The table below lists the shear modulus, volume per atom and bulk modulus of 8 crystals that contain tin, calculated with PBE in Quantum ESPRESSO 7.5.

\begin{tabular}{lrrrr}
\hline
crystal & structure & shear modulus (GPa) & volume per atom (Å³) & bulk modulus (GPa) \\
\hline
SnSiO4 & Cmmm & 122 & 10.21 & 221 \\
TiSnO4 & P-42\_1m & 93 & 11.60 & 187 \\
Mg2SiSnN4 & I-4 & 77 & 12.49 & 144 \\
Cd4SiSnO8 & F-43m & 36 & 13.29 & 135 \\
LaSn2Pb & P4/mmm & 24 & 28.97 & 52 \\
GeSnO4 & F-43m & 18 & 25.20 & 91 \\
CsRbSnCl6 & F-43m & 5 & 32.88 & 9 \\
AgSn2 & fluorite & 4 & 26.32 & 55 \\
\hline
\end{tabular}

The volume per atom is largest for CsRbSnCl6 and smallest for SnSiO4, at 32.88 Å³ and 10.21 Å³ respectively. Ranked by bulk modulus, the crystals appear in precisely the opposite order to their ranking by volume per atom. The 3 crystals that contain silicon have a mean volume per atom of 12.00 Å³. The others have a mean of 24.99 Å³.